Using the unnamed code at the PBEsol level, we calculated the density and volume per atom of 6 crystals with the zinc-blende structure that contain boron. The table summarizes the results. The column of mean atomic mass is derived from the formula alone.

```
crystal  density (g/cm³)  mean atomic mass (u)  volume per atom (Å³)
TiB                 3.30                  29.3                  14.8
BAs                 5.25                  42.9                  13.6
BN                  3.52                  12.4                   5.9
ZrB                 4.71                  51.0                  18.0
BP                  3.01                  20.9                  11.5
BiB                 8.99                 109.9                  20.3
```

A higher mean atomic mass mostly goes with a larger volume per atom. BAs departs from this trend: its mean atomic mass of 42.9 u exceeds the 29.3 u of TiB, yet its volume per atom of 13.6 Å³ is smaller than the 14.8 Å³ of TiB. The volume per atom spans from 5.9 Å³ for BN to 20.3 Å³ for BiB.